Films with (111) faces that contain aluminium, calculated mean nearest-neighbour distance and surface energy

For 8 films with (111) faces that contain aluminium, the mean nearest-neighbour distance and surface energy were computed at the PET-OMAD-S level in UPET 0.3.1 and are listed here.

```json
[
  {"crystal": "Al2Pt(111)", "crystal structure": "antifluorite", "film": "3.4 Å", "mean nearest-neighbour distance (Å)": 2.48, "surface energy (J/m²)": 1.18},
  {"crystal": "Al2Au(111)", "crystal structure": "antifluorite", "film": "3.5 Å", "mean nearest-neighbour distance (Å)": 2.51, "surface energy (J/m²)": 0.95},
  {"crystal": "Al2Pd(111)", "crystal structure": "antifluorite", "film": "17.2 Å", "mean nearest-neighbour distance (Å)": 2.52, "surface energy (J/m²)": 1.15},
  {"crystal": "Al3Cu(111)", "crystal structure": "Cu3Au type", "film": "11.2 Å", "mean nearest-neighbour distance (Å)": 2.67, "surface energy (J/m²)": 0.89},
  {"crystal": "HfAl3(111)", "crystal structure": "Cu3Au type", "film": "7.0 Å", "mean nearest-neighbour distance (Å)": 2.82, "surface energy (J/m²)": 1.25},
  {"crystal": "Al(111)", "crystal structure": "fcc", "film": "7.0 Å", "mean nearest-neighbour distance (Å)": 2.83, "surface energy (J/m²)": 0.95},
  {"crystal": "Al3Ag(111)", "crystal structure": "Cu3Au type", "film": "9.3 Å", "mean nearest-neighbour distance (Å)": 2.83, "surface energy (J/m²)": 0.75},
  {"crystal": "Zr3Al(111)", "crystal structure": "Cu3Au type", "film": "10.1 Å", "mean nearest-neighbour distance (Å)": 2.97, "surface energy (J/m²)": 1.66}
]
```

At the top of the range for mean nearest-neighbour distance was Zr3Al(111) with 2.97 Å. At the bottom was Al2Pt(111) with 2.48 Å. Across the table, the mean nearest-neighbour distance gave no clear indication of the surface energy. The mean nearest-neighbour distance hardly separated HfAl3(111) (2.82 Å) from Al3Ag(111) (2.83 Å). The surface energy did: 1.25 J/m² for HfAl3(111), 0.75 J/m² for Al3Ag(111).